Calculated minimum direct gaps of 6 crystals of space group R-3m that contain phosphorus are given below. Method: r2SCAN. Program: Quantum ESPRESSO 7.5. The crystal structures were relaxed beforehand with PBE. Unlike the other values, the mean atomic mass is not computed. It is derived from the formula.

| crystal | mean atomic mass (u) | minimum direct gap (eV) |
|---|---|---|
| Cs2Rb2PI | 99.1 | 0.4 |
| Cs2Rb2PCl | 83.9 | 0.4 |
| K4ZnP2 | 40.5 | 1.3 |
| Mn2PI | 66.9 | 1.9 |
| Mn2PCl | 44.1 | 2.3 |
| B6P | 13.7 | 2.7 |

Mean atomic mass and minimum direct gap tend to move in opposite directions: where mean atomic mass is higher, minimum direct gap is mostly smaller. Compare Mn2PI and K4ZnP2: mean atomic mass 66.9 u against 40.5 u, minimum direct gap 1.9 eV against 1.3 eV. Here the higher mean atomic mass comes with a minimum direct gap that is larger.